The shear modulus and Fermi velocity of 7 crystals of three elements were computed at the r2SCAN+rVV10 level with VASP. The table below collects the results.

```
crystal  structure  shear modulus (GPa)  mean Fermi velocity (×10⁵ m/s)
ReSeS          R3m                12.99                             2.4
HgCdTe2     P4/mmm                23.04                             6.5
Lu2MgIn    Heusler                28.80                             4.2
Lu2MgGa    Heusler                35.31                             4.5
AlRu2W     Heusler                41.84                             2.5
Al2AuPd    Heusler                42.04                            13.2
TiAlRu2    Heusler               103.24                             3.4
```

Of all entries, the shear modulus of TiAlRu2 was highest (103.24 GPa), and that of ReSeS was lowest (12.99 GPa). No clear relation between Fermi velocity and shear modulus was seen in this table. Of the entries, 3 contain aluminium. Their mean shear modulus was 62.37 GPa, compared with 25.04 GPa for the others.